Below are the density of states near the Fermi level and outward shift of the neighbours for 18 point defects in crystals that contain selenium, calculated with r2SCAN+rVV10 as implemented in VASP 6.6.1.

```
crystal	crystal structure	defect	DOS within 0.4 eV of the Fermi level (states/eV per atom)	mean outward shift of neighbours (Å)
TiMo3Te6Se2	P3m1	Se vacancy (next to 3 Mo), cell of 35 atoms	0.35	0.34
TiMo3Se4S4	Pmm2	Se vacancy (next to 1 Mo and 2 Ti), cell of 23 atoms	0.17	0.20
HfMoTeSe3	P3m1	Te-on-Hf antisite, cell of 24 atoms	0.27	0.19
TaWSe4	P-6m2	Se-on-W antisite, cell of 24 atoms	0.47	0.11
NbMoTe2Se2	P-6m2	Nb vacancy, cell of 23 atoms	0.50	0.07
Nb2WMoSe8	Pmm2	Nb vacancy (site 2 of 2), cell of 23 atoms	0.26	0.03
NbWMo2Se8	P-6m2	Se vacancy (site 3 of 4), cell of 35 atoms	0.27	0.02
Pt3Se4S2	C2/m	Se-on-S antisite, cell of 27 atoms	0.13	0.01
TaMoTe2Se2	P3m1	Se vacancy (next to 3 Mo), cell of 23 atoms	0.47	-0.02
ZrTiSe2S2	P-3m1	Zr vacancy, cell of 23 atoms	0.44	-0.02
PtSeS	P3m1	S-on-Se antisite (site 1 of 3), cell of 36 atoms	0.08	-0.04
PtTeSe	P3m1	Pt-on-Se antisite, cell of 27 atoms	0.26	-0.04
NbW2MoSe8	Pmm2	Se vacancy (next to 1 Mo and 2 W), cell of 23 atoms	0.28	-0.04
NbMoTeSe3	P3m1	Mo-on-Nb antisite, cell of 24 atoms	0.35	-0.05
TaW2MoSe8	Pmm2	W-on-Se antisite (site 1 of 4), cell of 24 atoms	0.07	-0.06
NbW3Se8	Pmm2	Se vacancy (site 1 of 4), cell of 23 atoms	0.34	-0.07
ZrMoTe2Se2	Pm	Se vacancy (site 2 of 2), cell of 23 atoms	0.50	-0.10
ScGeSbSe4	R3m	Se vacancy (next to 3 Ge), cell of 27 atoms	0.34	-0.13
```

Of all the entries, the Se vacancy in TiMo3Te6Se2 shows the largest outward shift of the neighbours (0.34 Å) and the Se vacancy in ScGeSbSe4 the smallest (-0.13 Å). Sorting by density of states near the Fermi level tells little about the outward shift of the neighbours here, as the two do not appear to be related. The mean outward shift of the neighbours is 0.17 Å over the 3 crystals that contain titanium and -0.01 Å over the others.